Using PBEsol as implemented in VASP, we computed the volume per atom and density of states near the Fermi level of 10 crystals that contain ruthenium. The table below summarizes these values.

```
crystal	volume per atom (Å³)	DOS within 0.2 eV of the Fermi level (states/eV per atom)
Ni3Ru (Pmmn)	11.1	1.810
Al3Ni2Ru (P-3m1)	12.3	0.514
CoRu2W (P4/mmm)	13.1	0.830
TiGaNiRu (P4mm)	13.2	0.389
IrRu3 (P6_3/mmc)	13.5	0.852
Ti3Ru5 (Im-3m)	14.0	0.943
TiPtRu2Si4 (Pm)	14.1	0.310
Ti2TaRuSi4 (Pmmm)	14.2	0.679
TiNbAl2Ru (I4mm)	15.2	0.726
Ta4Al3Ru (Im-3m)	16.0	0.925
```

Among these crystals, Ni3Ru has the highest density of states near the Fermi level at 1.810 states/eV per atom, while TiPtRu2Si4 has the lowest at 0.310 states/eV per atom. No clear connection between the volume per atom and the density of states near the Fermi level emerges from these values. For the 5 crystals that contain titanium, the mean density of states near the Fermi level comes to 0.609 states/eV per atom, against 0.986 states/eV per atom for all others.